## Minimum direct gap, maximum zone-centre phonon frequency without LO shift and lattice parameter a of crystals with the zinc-blende structure

We calculate the minimum direct gap, maximum zone-centre phonon frequency without LO shift and lattice parameter a of 10 crystals with the zinc-blende structure with PBE, using CP2K, and collect the results in the table below. Unlike the other values, the mean atomic mass follows directly from the formula.

| crystal | mean atomic mass (u) | minimum direct gap (eV) | max. phonon at Γ, no LO shift (cm⁻¹) | a (Å) |
|---|---|---|---|---|
| HfGe | 126 | 0.173 | 201.3 | 6.103 |
| CuBr | 72 | 0.372 | 125.7 | 5.739 |
| CdSe | 96 | 0.470 | 157.8 | 6.215 |
| ZrC | 52 | 0.561 | 511.1 | 5.102 |
| PbTe | 167 | 1.009 | 99.3 | 7.348 |
| GaN | 42 | 1.448 | 517.4 | 4.568 |
| MgO | 20 | 3.128 | 477.6 | 4.657 |
| BAs | 43 | 3.301 | 680.9 | 4.821 |
| GeC | 42 | 3.738 | 645.7 | 4.618 |
| BN | 12 | 8.737 | 1034.6 | 3.628 |

Crystals with a larger lattice parameter a mostly have a lower maximum zone-centre phonon frequency without LO shift. One departure is seen for BAs, whose lattice parameter a of 4.821 Å is larger than the 4.568 Å of GaN, while its maximum zone-centre phonon frequency without LO shift of 680.9 cm⁻¹ is higher than the 517.4 cm⁻¹ of GaN. The table places BN at one end of the maximum zone-centre phonon frequency without LO shift range, with 1034.6 cm⁻¹, and PbTe at the other, with 99.3 cm⁻¹.